**Computed substitution energy, distance to the site's neighbours and change in volume per atom across tantalum-doped crystals**

This brief covers 10 tantalum-doped crystals. Their substitution energy, distance to the site's neighbours and change in volume per atom were calculated with r2SCAN, run in the unnamed code.

| crystal | crystal structure | defect | substitution energy (eV) | mean distance to neighbours (Å) | change in volume (%) |
|---|---|---|---|---|---|
| W | bcc | Ta-doped, cell of 32 atoms | -0.6 | 2.77 | 0.3 |
| MoP | WC type | Ta-doped, cell of 36 atoms | -0.4 | 2.48 | 0.5 |
| VMoN2 | P-6m2 | Ta-doped, cell of 36 atoms | 0.4 | 2.13 | 1.4 |
| Ti3PtSi4 | Pm | Ta-doped, cell of 32 atoms | 0.7 | 2.65 | 0.3 |
| TiSi2 | Cmcm | Ta-doped, cell of 30 atoms | 0.7 | 2.69 | 0.4 |
| Zr4HfN4 | I4/m | Ta-doped, cell of 36 atoms | 0.8 | 2.23 | -0.8 |
| ZrHfN2 | P-6m2 | Ta-doped, cell of 36 atoms | 1.5 | 2.23 | -0.8 |
| ZrN | rock salt | Ta-doped, cell of 54 atoms | 2.0 | 2.25 | -0.5 |
| HfCu2P2 | P-3m1 | Ta-doped, cell of 30 atoms | 2.1 | 2.61 | -0.9 |
| GaAs | zinc blende | Ta-doped, cell of 32 atoms | 2.3 | 2.52 | 1.1 |

The largest distance to the site's neighbours belongs to Ta-doped W and the smallest distance to the site's neighbours to Ta-doped VMoN2. The substitution energy does not follow the distance to the site's neighbours in any clear way here. All defects are neutral. Their energies refer to atoms exchanged with the pure elements.